Calculated density, formation energy, mean nearest-neighbour distance and band gap for crystals of space group Cmc2_1

Below are the density, formation energy, mean nearest-neighbour distance and band gap of 11 crystals of space group Cmc2_1. Every value was computed with PBE using SIESTA 5.4.2.

| crystal | density (g/cm³) | formation energy (eV/atom) | mean nearest-neighbour distance (Å) | band gap (eV) |
|---|---|---|---|---|
| Na2GeO3 | 3.2 | -1.758 | 1.9650 | 2.80 |
| TaBiO4 | 8.9 | -2.328 | 2.0326 | 2.66 |
| LaTaN2F2 | 7.1 | -2.335 | 2.1002 | 2.28 |
| ZnCd2S3 | 4.4 | -0.691 | 2.4464 | 1.50 |
| MgSn2O3 | 4.8 | -1.647 | 2.1128 | 1.17 |
| PdPt2Te3 | 10.7 | -0.151 | 2.8206 | 0.00 |
| ScZr2HfN | 7.3 | -0.805 | 2.3907 | 0.00 |
| Pt4Si3Ge | 12.2 | -0.601 | 2.4650 | 0.00 |
| Pd4Si3Ge | 7.7 | -0.491 | 2.4875 | 0.00 |
| CoPt3Si4 | 10.8 | -0.616 | 2.3663 | 0.00 |
| PdPt2S3 | 8.9 | -0.142 | 2.3380 | 0.00 |

The mean nearest-neighbour distance is largest for PdPt2Te3 and smallest for Na2GeO3, at 2.8206 Å and 1.9650 Å respectively. On the whole, crystals with a larger mean nearest-neighbour distance have a smaller band gap, though the trend is not strict. One exception is ZnCd2S3 against PdPt2S3: ZnCd2S3 has the larger mean nearest-neighbour distance (2.4464 Å against 2.3380 Å), yet its band gap is larger, at 1.50 eV compared with 0.00 eV. ZnCd2S3 and Pt4Si3Ge have almost the same mean nearest-neighbour distance (2.4464 Å and 2.4650 Å), but their band gap differs clearly: 1.50 eV against 0.00 eV. PBE tends to give band gaps that are smaller than those measured.